# Maximum shift of a host atom and outward shift of the neighbours for lithium vacancies

Here we look at 14 lithium vacancies. Their maximum shift of a host atom and outward shift of the neighbours were calculated with PET-OMat-S, using UPET, and are collected in the table.

```
crystal     crystal structure                                                               defect  max. shift of a host atom (Å)  mean outward shift of neighbours (Å)
Li16Nb2N8O                R-3                  Li vacancy (next to 6 Li and 4 N), cell of 26 atoms                          0.254                                -0.093
Li3Mg2                   C2/m                Li vacancy (next to 10 Li and 4 Mg), cell of 34 atoms                          0.216                                -0.042
LiCu3                  I4/mmm                                         Li vacancy, cell of 31 atoms                          0.045                                -0.042
NaLi3H8N4                 I-4                           Li vacancy (6-fold site), cell of 31 atoms                          0.514                                -0.042
Li3YBi2                 P-3m1                          Li vacancy (14-fold site), cell of 35 atoms                          0.157                                -0.038
LiFeAs                 P4/nmm                                         Li vacancy, cell of 23 atoms                          0.030                                -0.008
Ba3LiN               P6_3/mmc                                         Li vacancy, cell of 29 atoms                          0.089                                 0.008
Li2Mn3CdO8               R-3m                                         Li vacancy, cell of 27 atoms                          1.445                                 0.009
LiCoO2                   R-3m                                         Li vacancy, cell of 27 atoms                          0.097                                 0.051
Li8TiO6                P6_3cm                           Li vacancy (5-fold site), cell of 29 atoms                          0.290                                 0.065
LiC                      Immm  Li vacancy, −1% biaxial strain in the (001) plane, cell of 63 atoms                          0.247                                 0.100
BaLi2GeS4               I-42m                                         Li vacancy, cell of 31 atoms                          0.112                                 0.112
BaLi2Ta2O7             I4/mmm                                         Li vacancy, cell of 23 atoms                          0.118                                 0.118
NaLiCl2                P4/mmm                                         Li vacancy, cell of 31 atoms                          0.446                                 0.215
```

For this set, the outward shift of the neighbours and the maximum shift of a host atom appear to be unrelated. The 3 crystals that contain nitrogen have a mean outward shift of the neighbours of -0.042 Å. The others have a mean of 0.049 Å.